### Results for films with (010) faces: electron affinity, ionisation energy and minimum direct gap

The electron affinity, ionisation energy and minimum direct gap of 16 films with (010) faces are listed below. They were computed with CP2K 2026.2, using PBEsol. These calculations start from structures relaxed with PBE.

| crystal | crystal structure | film | electron affinity (eV) | ionisation energy (eV) | minimum direct gap (eV) |
|---|---|---|---|---|---|
| HfGeO4(010) | Cmmm | 13.4 Å | 6.3 | 7.455 | 1.180 |
| HfSnO4(010) | Cmmm | 13.8 Å | 6.0 | 7.422 | 1.520 |
| Si2GeN4(010) | P2_1/m | 6.0 Å | 4.8 | 6.351 | 1.515 |
| Ta2O5(010) | Cmmm | 19.7 Å | 4.8 | 5.665 | 1.890 |
| Ga3SbAsP(010) | Cm | 6.2 Å | 4.8 | 4.953 | 0.663 |
| HfTiO4(010) | Pc | 5.0 Å | 4.6 | 7.904 | 3.305 |
| HfPbS3(010) | Pnma | 7.6 Å | 4.5 | 6.369 | 1.935 |
| Si4GeC3(010) | Cm | 8.1 Å | 4.4 | 4.917 | 0.836 |
| ZrTiN2O(010) | Cc | 10.8 Å | 4.3 | 5.856 | 1.578 |
| SiGeO4(010) | Cc | 4.4 Å | 4.3 | 8.328 | 4.201 |
| Sc2GeTe3Se(010) | Imm2 | 8.8 Å | 4.0 | 4.477 | 0.651 |
| HfTi2Si3C6(010) | Cm | 9.7 Å | 3.8 | 4.397 | 0.830 |
| Cd5Te4Se(010) | R3m | 4.6 Å | 3.5 | 5.519 | 1.977 |
| MgWO4(010) | P2/c | 5.8 Å | 3.4 | 7.336 | 3.946 |
| Sc4AlInN6(010) | Cmmm | 6.7 Å | 2.9 | 3.772 | 0.910 |
| SiO2(010) | Cc | 4.4 Å | 2.5 | 8.509 | 5.985 |

The minimum direct gap is largest for SiO2(010), with 5.985 eV. It is smallest for Sc2GeTe3Se(010), with 0.651 eV. As a tendency, the ionisation energy is higher in crystals whose minimum direct gap is larger. This does not hold for every pair. The tendency fails for Cd5Te4Se(010) and HfGeO4(010). Of the two, Cd5Te4Se(010) has the larger minimum direct gap, with 1.977 eV against 1.180 eV. But the ionisation energy of Cd5Te4Se(010) is lower: 5.519 eV against 7.455 eV. The minimum direct gap averages 2.951 eV over the 8 crystals that contain oxygen. Over the rest it averages 1.165 eV.